Below are 12 films that contain tantalum with their electron affinity and mean nearest-neighbour distance, all calculated with r2SCAN using the unnamed plane-wave code.

| crystal | crystal structure | film | electron affinity (eV) | mean nearest-neighbour distance (Å) |
|---|---|---|---|---|
| ScTaO4(010) | C2/c | 10.8 Å | 2.66 | 1.92 |
| TaInO4(001) | P2/c | 10.3 Å | 3.69 | 1.94 |
| TaGaO4(001) | P2/c | 5.0 Å | 3.89 | 1.86 |
| Ta2O5(100) | Cmmm | 5.8 Å | 3.58 | 1.91 |
| TaVO5(100) | Pmn2_1 | 9.4 Å | 4.90 | 1.75 |
| Mg2TaN3(010) | C2/m | 9.2 Å | 3.81 | 2.04 |
| LuTaO4(010) | Pc | 15.1 Å | 3.47 | 1.97 |
| TaAgS3(110) | Cmcm | 13.0 Å | 5.27 | 2.45 |
| LaTaO4(100) | I-4m2 | 10.0 Å | 2.85 | 2.01 |
| TaZn2N3(100) | Cmc2_1 | 14.6 Å | 3.20 | 1.94 |
| SrTa2O6(11-20) | P-31m | 7.9 Å | 3.09 | 1.98 |
| MgTaNbO6(100) | P-42_1m | 4.7 Å | 4.75 | 1.87 |

At 2.45 Å, the mean nearest-neighbour distance of TaAgS3(110) is the largest. At 1.75 Å, that of TaVO5(100) is the smallest. In this table, mean nearest-neighbour distance and electron affinity show no clear relation.